I ran PBEsol+D3 calculations in GPAW for 7 films that contain oxygen, and the table gives the resulting electron affinity, minimum direct gap and ionisation energy. The crystal structures had been relaxed with r2SCAN before these calculations.

```
crystal        crystal structure    film  electron affinity (eV)  minimum direct gap (eV)  ionisation energy (eV)
MgSiO3(0001)                 R-3   4.6 Å                   1.026                     3.50                   4.367
SiO2(001)                 rutile   4.0 Å                   4.856                     2.22                   6.820
Li2SiO3(110)              Cmc2_1  14.0 Å                   1.333                     4.44                   5.696
GaAgO2(11-20)               R-3m   9.0 Å                   4.569                     0.69                   5.255
SiGeO4(100)                 Cmmm  15.2 Å                   5.116                     2.85                   7.969
Ga2O3(0001)                 R-3c   9.0 Å                   3.885                     2.92                   6.748
SnO2(0001)                P3_221  10.4 Å                   5.548                     1.81                   7.338
```

- Of the crystals listed, SnO2(0001) has the largest electron affinity, at 5.548 eV, while MgSiO3(0001) has the smallest, at 1.026 eV.
- There is a general tendency for the ionisation energy to be higher in crystals whose electron affinity is larger, with some departures.
- An exception is GaAgO2(11-20): its electron affinity (4.569 eV) is larger than that of Li2SiO3(110) (1.333 eV), yet its ionisation energy (5.255 eV) is lower than that of Li2SiO3(110) (5.696 eV).
- The 4 crystals that contain silicon have a mean electron affinity of 3.083 eV, against 4.667 eV for the others.